The density and lattice parameter a given here for 8 crystals with the rock-salt structure that contain oxygen are results of rSCAN calculations run in VASP. The mean atomic mass column is derived from the formula, not from the calculations.

\begin{tabular}{lrrr}
\hline
crystal & mean atomic mass (u) & density (g/cm³) & a (Å) \\
\hline
BaO & 77 & 6.0 & 5.535 \\
SnO & 67 & 7.0 & 5.049 \\
NdO & 80 & 8.5 & 5.008 \\
CaO & 28 & 3.4 & 4.795 \\
CdO & 64 & 8.1 & 4.719 \\
TiO & 32 & 5.5 & 4.260 \\
MgO & 20 & 3.6 & 4.187 \\
CuO & 40 & 7.2 & 4.186 \\
\hline
\end{tabular}

Among these crystals, the density is highest for NdO (8.5 g/cm³) and lowest for CaO (3.4 g/cm³). As a tendency, the mean atomic mass increases with the density. Compared with BaO, CdO goes against the tendency. Its density is higher (8.1 g/cm³ against 6.0 g/cm³), but its mean atomic mass is lower (64 u against 77 u). The mean atomic mass of BaO is higher than that of CdO. Even so, BaO has the lower density. The reason is the volume per atom, which is 21.198 Å³ for BaO and 13.122 Å³ for CdO. This difference in volume outweighs the difference in mass.